Below are calculated values for 9 crystals of space group R3m. The table gives the maximum zone-centre phonon frequency without LO shift, elastic constant C44 and shear modulus, computed with MACE-MPA-0 in MACE.

```
crystal       max. phonon at Γ, no LO shift (cm⁻¹)  C44 (GPa)  shear modulus (GPa)
NbVSiC                                         520      60.34                 65.7
CoNi3Ag4                                       246      35.79                 45.5
ZnAlSeN                                        549      34.94                 39.2
SrTiNi2Sb2                                     238      35.54                 36.8
MgAlGa3CdSe8                                   293      17.18                 19.8
Al2GaIn4Sb7                                    282      17.01                 19.8
Na4ZnAsP                                       380       7.66                 13.1
LiAlTe2                                        400      10.37                 11.6
CaPCN                                         1775       2.07                  6.7
```

The highest shear modulus belongs to NbVSiC, at 65.7 GPa. The lowest belongs to CaPCN, at 6.7 GPa. In general, a higher elastic constant C44 goes with a higher shear modulus. An exception to the trend: SrTiNi2Sb2 has a higher elastic constant C44 than ZnAlSeN (35.54 GPa against 34.94 GPa), but a lower shear modulus (36.8 GPa against 39.2 GPa).